### Formation energy and maximum atomic spin moment of crystals that contain sodium from calculation

Here you find 8 crystals that contain sodium with their formation energy and maximum atomic spin moment, each calculated with PBE+U in VASP.

```json
[
  {"crystal": "Rb2NaVO4", "structure": "P2_1/m", "formation energy (eV/atom)": -2.308, "max. spin moment of an atom (μB)": 0.0},
  {"crystal": "NaCdCoF6", "structure": "P321", "formation energy (eV/atom)": -2.488, "max. spin moment of an atom (μB)": 3.3},
  {"crystal": "NaMnIrO4", "structure": "P4_322", "formation energy (eV/atom)": -1.593, "max. spin moment of an atom (μB)": 4.4},
  {"crystal": "NaV2CrO6", "structure": "Cmm2", "formation energy (eV/atom)": -2.249, "max. spin moment of an atom (μB)": 3.1},
  {"crystal": "NaLiCo2O3", "structure": "P2_12_12_1", "formation energy (eV/atom)": -1.514, "max. spin moment of an atom (μB)": 2.6},
  {"crystal": "Na8Ni2Ag6O9", "structure": "P-3", "formation energy (eV/atom)": -0.945, "max. spin moment of an atom (μB)": 1.8},
  {"crystal": "Na2Co2O3F2", "structure": "C2", "formation energy (eV/atom)": -1.868, "max. spin moment of an atom (μB)": 2.9},
  {"crystal": "Na2MnP2O8", "structure": "P4bm", "formation energy (eV/atom)": -2.354, "max. spin moment of an atom (μB)": 2.8}
]
```

Of all entries, Na8Ni2Ag6O9 shows the highest formation energy (-0.945 eV/atom) and NaCdCoF6 the lowest (-2.488 eV/atom). This set of crystals shows no clear link between maximum atomic spin moment and formation energy.